**Table of Debye temperature, effective electron mass, volume per atom and shear modulus for crystals that contain sulfur**

The table lists the Debye temperature, effective electron mass, volume per atom and shear modulus of 8 crystals that contain sulfur, calculated with PBEsol in VASP.

| crystal | elastic Debye temperature (K) | electron mass (mₑ) | volume per atom (Å³) | shear modulus (GPa) |
|---|---|---|---|---|
| MgZn3Se2S2 (Cmm2) | 297.2 | 0.2 | 21.61 | 26.2 |
| LiBS2 (I-42d) | 543.8 | 0.4 | 14.49 | 37.5 |
| Mg2SeS (P3m1) | 281.0 | 0.2 | 24.27 | 16.3 |
| Mg2SeS (R3m) | 285.2 | 0.2 | 24.27 | 16.6 |
| CsAu3S2 (P-3m1) | 92.8 | 0.3 | 28.53 | 5.6 |
| Cs2MgS2O6 (R-3m) | 300.8 | 1.1 | 16.59 | 22.3 |
| Zn3SeS2 (Imm2) | 322.1 | 0.1 | 20.24 | 32.2 |
| AlGa2Ag3S6 (P31c) | 300.2 | 0.3 | 18.19 | 28.9 |

There is a broad tendency for the shear modulus and the Debye temperature to rise together, with some exceptions. Compare MgZn3Se2S2 and Cs2MgS2O6: the shear modulus is higher for MgZn3Se2S2 (26.2 GPa as opposed to 22.3 GPa), yet the Debye temperature of MgZn3Se2S2 is lower, at 297.2 K against 300.8 K. Of the crystals listed, LiBS2 has the highest shear modulus (37.5 GPa) and CsAu3S2 the lowest (5.6 GPa).